This table holds calculated change in volume per atom, substitution energy and distance to the site's neighbours for 12 tantalum-doped crystals. The method is PET-MAD-S 1.6, the program UPET.

```
crystal	crystal structure	defect	change in volume (%)	substitution energy (eV)	mean distance to neighbours (Å)
ReO3	P6_322	Ta-doped, +1.5% biaxial strain in the (0001) plane, cell of 24 atoms	1.0	-4.07	1.968
ReWO6	Fm-3m	Ta-doped, cell of 32 atoms	0.9	-1.83	1.944
Ru	hcp	Ta-doped, cell of 36 atoms	0.8	-0.81	2.712
MoP	WC type	Ta-doped, cell of 36 atoms	0.5	-0.39	2.478
Ti4Si3Ge	Fmmm	Ta-doped, cell of 32 atoms	0.4	0.77	2.787
TiSi	Cmmm	Ta-doped, cell of 32 atoms	0.4	0.70	2.771
TiSi2	Cmcm	Ta-doped, cell of 30 atoms	0.3	0.51	2.684
Ti2NbN3	I4/mmm	Ta-doped, cell of 30 atoms	0.0	-0.03	2.114
NbAs	WC type	Ta-doped, cell of 36 atoms	0.0	0.33	2.628
ZnCdSn2O6	R3	Ta-doped, cell of 40 atoms	-0.1	-4.25	2.005
K2NbBiO6	Fm-3m	Ta-doped, cell of 40 atoms	-0.1	-0.78	1.981
Si3PbC4	P3m1	Ta-doped, cell of 32 atoms	-2.4	-4.68	2.059
```

At 2.787 Å, the distance to the site's neighbours of Ta-doped Ti4Si3Ge is the largest in the table. At 1.944 Å, that of Ta-doped ReWO6 is the smallest. Crystals with a higher substitution energy mostly have a larger distance to the site's neighbours as well. Compare Ta-doped ReWO6 with Ta-doped Si3PbC4: substitution energy -1.83 eV against -4.68 eV, distance to the site's neighbours 1.944 Å against 2.059 Å. The substitution energy of Ta-doped ReWO6 is higher, and still its distance to the site's neighbours is smaller. The mean distance to the site's neighbours is 1.974 Å among the 4 crystals that contain oxygen and 2.529 Å among the rest.